Listed below are bulk modulus and shear modulus of 19 crystals that contain zinc. Every value was calculated with MACE-MPA-0 using MACE 0.3.16. As with any calculation of this kind, there is no indication of whether all these crystals can be made. Some exist only on paper.

```json
[
  {"crystal": "TbZn2Ga (Heusler)", "bulk modulus (GPa)": 56, "shear modulus (GPa)": 4.9},
  {"crystal": "HfZnCu2Se4 (I-42m)", "bulk modulus (GPa)": 59, "shear modulus (GPa)": 14.8},
  {"crystal": "Zn2NiTe3 (Imm2)", "bulk modulus (GPa)": 47, "shear modulus (GPa)": 16.9},
  {"crystal": "MgZn2Te3 (P3m1)", "bulk modulus (GPa)": 42, "shear modulus (GPa)": 17.1},
  {"crystal": "ZnCdCu2O4 (Pm)", "bulk modulus (GPa)": 108, "shear modulus (GPa)": 18.5},
  {"crystal": "Zn2AgAu (Heusler)", "bulk modulus (GPa)": 103, "shear modulus (GPa)": 18.6},
  {"crystal": "MgZn3TeS3 (P3m1)", "bulk modulus (GPa)": 54, "shear modulus (GPa)": 21.6},
  {"crystal": "Zn2TeSe (R-3m)", "bulk modulus (GPa)": 59, "shear modulus (GPa)": 27.9},
  {"crystal": "ZnCoTe2 (P4/mmm)", "bulk modulus (GPa)": 60, "shear modulus (GPa)": 28.4},
  {"crystal": "MgZnCuO3 (P3m1)", "bulk modulus (GPa)": 116, "shear modulus (GPa)": 31.3},
  {"crystal": "MgZnCdSnO4 (Pmmm)", "bulk modulus (GPa)": 119, "shear modulus (GPa)": 34.6},
  {"crystal": "Mg3Zn2Se5 (C2/m)", "bulk modulus (GPa)": 65, "shear modulus (GPa)": 38.2},
  {"crystal": "SrCa3Zn2N4 (Amm2)", "bulk modulus (GPa)": 78, "shear modulus (GPa)": 40.8},
  {"crystal": "Ca3ZnO4 (R-3m)", "bulk modulus (GPa)": 117, "shear modulus (GPa)": 44.7},
  {"crystal": "Zn2NiAu (P4/mmm)", "bulk modulus (GPa)": 128, "shear modulus (GPa)": 45.3},
  {"crystal": "Mg2ZnGeO4 (P2/m)", "bulk modulus (GPa)": 131, "shear modulus (GPa)": 47.1},
  {"crystal": "ZnCd2O3 (Immm)", "bulk modulus (GPa)": 136, "shear modulus (GPa)": 47.4},
  {"crystal": "ZrZn2Ga (P4/mmm)", "bulk modulus (GPa)": 117, "shear modulus (GPa)": 72.5},
  {"crystal": "Mg3ZnO4 (C2/m)", "bulk modulus (GPa)": 154, "shear modulus (GPa)": 96.8}
]
```

In most cases, the bulk modulus is higher where the shear modulus is higher. ZnCoTe2 runs against this: its shear modulus is higher than that of ZnCdCu2O4 (28.4 GPa against 18.5 GPa), yet its bulk modulus, 60 GPa, is lower than the 108 GPa of ZnCdCu2O4. Likewise, MgZn2Te3 has a higher shear modulus than TbZn2Ga (17.1 GPa vs. 4.9 GPa), and still the bulk modulus of MgZn2Te3, 42 GPa, is lower than that of TbZn2Ga, 56 GPa. At the top of the range, Mg3ZnO4 reaches a shear modulus of 96.8 GPa. At the bottom stands TbZn2Ga with 4.9 GPa.